Here the volume per atom and maximum zone-centre phonon frequency without LO shift of 10 crystals of four elements are shown. Each value was calculated in the unnamed code, with PBE as the method.

```
crystal     structure  volume per atom (Å³)  max. phonon at Γ, no LO shift (cm⁻¹)
Ca2GaSbO6      P4/mmm                  12.3                                 771.1
Li2CdSiSe4        I-4                  24.9                                 393.9
Ca2TiSnO6      P4/mmm                  12.6                                 787.9
Zn4Cu4AsP3      P-43m                  15.8                                 286.5
Ba3Ti2SnO9     P4/mmm                  13.5                                 665.1
Li2MgZnAg4       R-3m                  16.6                                 326.5
LiZrNbCo         Pmm2                  15.9                                 491.2
In4CdAs4O         R3m                  27.2                                 479.5
ScGaSi2O7          C2                  11.2                                1096.1
Cd6TeSe4S        P3m1                  30.1                                 259.4
```

The largest volume per atom in the table is found for Cd6TeSe4S (30.1 Å³), and the smallest volume per atom for ScGaSi2O7 (11.2 Å³). A larger volume per atom mostly goes with a lower maximum zone-centre phonon frequency without LO shift in this table, but not in every case. An exception to this tendency is formed by In4CdAs4O and Zn4Cu4AsP3. The volume per atom of In4CdAs4O is larger (27.2 Å³ against 15.8 Å³), yet its maximum zone-centre phonon frequency without LO shift (479.5 cm⁻¹) is higher than that of Zn4Cu4AsP3 (286.5 cm⁻¹). The 3 crystals that contain cadmium have a mean volume per atom of 27.4 Å³. For the others, a mean of 14.0 Å³ is found.